Crystals that contain phosphorus: computed formation energy and mean nearest-neighbour distance

Below you will find formation energy and mean nearest-neighbour distance of 15 crystals that contain phosphorus. The numbers come from MACE-MPA-0 calculations run in MACE.

```
crystal	structure	formation energy (eV/atom)	mean nearest-neighbour distance (Å)
Ga2In2SbAs2P	Pm	-0.22	2.5365
Ga3PN2	I-4m2	-0.29	2.0685
YRu2P2	I4/mmm	-1.04	2.5145
NbVP2	Imm2	-0.88	2.4322
SrPd2BiP	I4mm	-0.67	2.6912
Ba3GaPO7	P6_3mc	-2.71	1.8934
Sc2Ga2PN3	I4/mmm	-0.75	2.2586
MgGeAsP	P-4	-0.29	2.4435
LaPbP	P-6m2	-0.54	2.9763
Ga4As3P	I-42m	-0.38	2.4232
Al2InAsP2	Cm	-0.44	2.4313
B4Sb3P	P-43m	0.25	2.1248
In2BP3	P3m1	0.12	2.2943
Al2Ga2AsP2N	Cm	-0.50	2.1373
Ca3P2O8	R-3m	-3.03	1.7287
```

There is no obvious pattern connecting formation energy with mean nearest-neighbour distance in the table.